Mean nearest-neighbour distance and formation energy of crystals of space group P3m1 that contain nitrogen

I ran 13 crystals of space group P3m1 that contain nitrogen through VASP at the PBE+D3(BJ) level. The table gives their mean nearest-neighbour distance and formation energy.

```
crystal    mean nearest-neighbour distance (Å)  formation energy (eV/atom)
Ga3B3SbN5                                1.767                      −0.366
InB5N6                                   1.623                      −0.579
ZnCdNCl                                  2.117                      −0.111
Al3B5N8                                  1.634                      −0.567
In2B2PN3                                 2.005                       0.289
ZnIn6GeN8                                2.025                      −0.010
AlP2N3                                   1.809                      −0.155
Al2B4PN5                                 1.706                      −0.400
Ga3B3PN5                                 1.737                      −0.410
Ga3B3AsN5                                1.747                      −0.427
TaIN                                     2.356                      −0.406
In2B4AsN5                                1.782                      −0.248
ZnHgNCl                                  2.140                       0.135
```

If you sort by formation energy, the mean nearest-neighbour distance mostly rises along with it. A higher formation energy tends to mean a larger mean nearest-neighbour distance. The trend breaks for In2B2PN3 and TaIN. Their formation energies are 0.289 eV/atom and −0.406 eV/atom, their mean nearest-neighbour distances 2.005 Å and 2.356 Å. So In2B2PN3 has the higher formation energy but a smaller mean nearest-neighbour distance. In Ga3B3PN5 1.737 Å, Ga3B3AsN5 1.747 Å, Ga3B3SbN5 1.767 Å, one element is replaced by the next one down its group. Each step raises the mean nearest-neighbour distance.